### Computed band gaps across crystals that contain selenium

For 14 crystals that contain selenium, we calculated band gaps with PBE, using GPAW. The results are given in the following table. The geometries were taken from an earlier relaxation with PBEsol. Note on the table: the mean atomic mass follows from the formula and is not an output of the calculations.

```
crystal,mean atomic mass (u),band gap (eV)
Mg5Zn3TeSeS6 (Cm),44.8,1.4
Mg2SnSe2O2 (Cm),51.0,0.3
Zn2SeS (P-4m2),60.4,1.7
Mg3Zn2CdSe6 (P3m1),65.8,1.3
Mg5HgTeSe4S (Cm),66.5,1.5
MnCdCu4Si2Se8 (Pm),69.3,0.6
AlInCu2Se4 (I-4),73.1,0.3
Sc2GaInSe6 (P-6m2),74.8,0.0
Ag2SeBr6 (Fm-3m),86.0,0.9
TaNbTe4Se4 (P2),110.0,0.0
CdHgTeSe (P4/mmm),129.9,0.0
SnPb3TeSe2S (Pmmm),132.2,0.0
TaPbSe2 (P-6m2),136.5,0.0
Pb4TeSeS2 (C2/m),137.4,0.4
```

The 3 crystals that contain zinc have a mean band gap of 1.5 eV, the others one of 0.4 eV. When the crystals are compared pairwise, the one with the larger band gap mostly has the lower mean atomic mass. An exception is found in Pb4TeSeS2 and Sc2GaInSe6. The band gap is 0.4 eV for Pb4TeSeS2 and 0.0 eV for Sc2GaInSe6, so Pb4TeSeS2 has the larger band gap, while its mean atomic mass, 137.4 u, is higher than that of Sc2GaInSe6, 74.8 u. The comparison of Ag2SeBr6 with Mg2SnSe2O2 also runs against the tendency. Although the band gap of Ag2SeBr6 is larger (0.9 eV against 0.3 eV), its mean atomic mass of 86.0 u is higher than the 51.0 u found for Mg2SnSe2O2.